For 10 crystals of space group C2/m, the following table gives the minimum direct gaps. These values come from calculations with HSE06@PBE, carried out in GPAW 26.7.0. The structures used here were not relaxed with the same method but had been relaxed beforehand with PBE. While the other values are calculated, the mean atomic mass simply follows from the chemical formula of each crystal.

```
crystal	mean atomic mass (u)	minimum direct gap (eV)
KZr2BiO6	52.65	4.32
Li5TaO5	26.88	5.73
LiNbO3	29.57	5.72
Mg6ZnCdSe8	59.71	1.41
GaBiO3	65.34	2.80
Al2Se3	58.18	1.64
Zr3GeO8	39.52	3.89
Mg3Zn2Be3S8	30.45	2.89
HfSi3O8	32.56	5.43
LuInO3	67.56	4.28
```

The table suggests that the minimum direct gap runs against the mean atomic mass, so that a higher mean atomic mass generally goes along with a smaller minimum direct gap. KZr2BiO6 and Mg3Zn2Be3S8 run against this tendency. KZr2BiO6 has the higher mean atomic mass (52.65 u against 30.45 u), while its minimum direct gap of 4.32 eV is larger than the 2.89 eV of Mg3Zn2Be3S8. Another case runs against the tendency too. The mean atomic mass of LuInO3 is higher than that of Al2Se3, 67.56 u as against 58.18 u, but LuInO3 shows a larger minimum direct gap, 4.28 eV as opposed to 1.64 eV. If we separate out the 7 crystals that contain oxygen, their mean minimum direct gap is 4.60 eV, while the others average 1.98 eV. The minimum direct gap ranges from 1.41 eV for Mg6ZnCdSe8 up to 5.73 eV for Li5TaO5, so these two crystals mark the smallest and the largest minimum direct gap in the table. A calculation of this sort does not establish that a crystal can be made, and some of the crystals considered here exist only on paper.